In the table, calculated values of the minimum direct gap and volume per atom are given for 12 crystals that contain selenium. The calculations were performed with VASP at the rev-vdW-DF2 level.

| crystal | structure | minimum direct gap (eV) | volume per atom (Å³) |
|---|---|---|---|
| BiAs3Te4Se2 | R3m | 0.175 | 27.840 |
| Bi2TeSeS | C2/m | 0.184 | 29.887 |
| Ge2Bi2Se5 | P-3m1 | 0.303 | 26.112 |
| SnAsSe3 | R-3 | 0.376 | 28.487 |
| Ga3AsSeS2 | Cm | 0.403 | 23.291 |
| Sn4SeS3 | Imm2 | 0.508 | 24.799 |
| Sn2Se3S | Pc | 0.664 | 25.486 |
| Ge4Se3S | Pmm2 | 0.691 | 22.299 |
| Mo4Te5Se3 | P3m1 | 0.825 | 23.400 |
| WMoTe3Se | C2/m | 0.976 | 24.309 |
| W2TeSe3 | Pmn2_1 | 1.015 | 21.860 |
| Ga2Se5 | C2/m | 1.365 | 24.887 |

The extremes of the minimum direct gap are given by Ga2Se5 with 1.365 eV at the upper end and by BiAs3Te4Se2 with 0.175 eV at the lower end. A tendency is observed for the volume per atom to be smaller where the minimum direct gap is larger. A departure from this tendency is seen for Ga2Se5 and Ga3AsSeS2. Although the minimum direct gap of Ga2Se5 (1.365 eV) is larger than that of Ga3AsSeS2 (0.403 eV), its volume per atom is larger, at 24.887 Å³ against 23.291 Å³. A further exception is observed for WMoTe3Se and Ge4Se3S: the minimum direct gap of WMoTe3Se is larger (0.976 eV against 0.691 eV), but its volume per atom is larger than that of Ge4Se3S (24.309 Å³ against 22.299 Å³).